Mean nearest-neighbour distance, lattice thermal conductivity at 300 K and formation energy in crystals that contain germanium, calculated values

Values of mean nearest-neighbour distance, lattice thermal conductivity at 300 K and formation energy for 16 crystals that contain germanium. They were calculated in UPET with PET-MAD-S 1.6.

```
crystal,mean nearest-neighbour distance (Å),lattice thermal conductivity at 300 K (W/(m K)),formation energy (eV/atom)
Zr3Ge3N8 (R-3m),2.050,7.2,-0.75
Cu2GeSe3 (Imm2),2.385,5.1,-0.29
SiGe5N8 (R-3m),1.900,45.4,-0.25
CuGeAsSe (R3m),2.370,11.5,-0.19
Ge5SnN8 (R-3m),1.941,30.3,0.00
Si5Ge (P3m1),2.361,70.2,0.00
Si3Ge (P-4m2),2.370,84.3,0.00
GeSiC2 (P-4m2),1.917,213.5,0.00
Si3Ge5 (R3m),2.403,36.3,0.01
SiGe (zinc blende),2.405,141.1,0.01
Si11Ge (P3m1),2.361,75.1,0.02
SiGe (wurtzite),2.402,139.4,0.03
Si3Ge4Sn (R3m),2.424,30.7,0.06
ZnGeN2 (R-3m),2.077,5.8,0.08
Ge5Sn3 (R3m),2.561,9.6,0.08
Si3Ge4Pb (R3m),2.436,14.8,0.14
```

The lattice thermal conductivity at 300 K does not follow the mean nearest-neighbour distance in any clear way in these data. Crystals that contain silicon number 10. On average their lattice thermal conductivity at 300 K is 85.1 W/(m K). For the remaining crystals it is 11.6 W/(m K).